None of the numbers below were measured. The band gaps of these 8 crystals of three elements were calculated with PBE+D4 in VASP 6.6.1. The atomic positions and cell shapes come from an earlier relaxation with r2SCAN. Mean atomic masses need no calculations of this kind, since the formula fixes them.

```
crystal,structure,mean atomic mass (u),band gap (eV)
SrMgO2,Pnma,36,3.7
NaHO,P2_1/m,13,3.1
SrZnO2,Pnma,46,2.2
CsRbO2,Imm2,63,1.8
ZnCdTe2,P3m1,108,0.7
Ga2HgS4,Ama2,67,0.7
GaAg6Sb,Pmm2,105,0.0
Ga3Sb2As,P3m1,88,0.0
```

Look down the table and a trend appears: crystals whose band gap is larger usually have a mean atomic mass that is lower. ZnCdTe2 and Ga3Sb2As go against this trend. ZnCdTe2 has the larger band gap (0.7 eV against 0.0 eV), yet its mean atomic mass is higher, at 108 u against 88 u. Averaged over the 4 crystals that contain oxygen, the band gap is 2.7 eV. Averaged over all the others, it is 0.3 eV.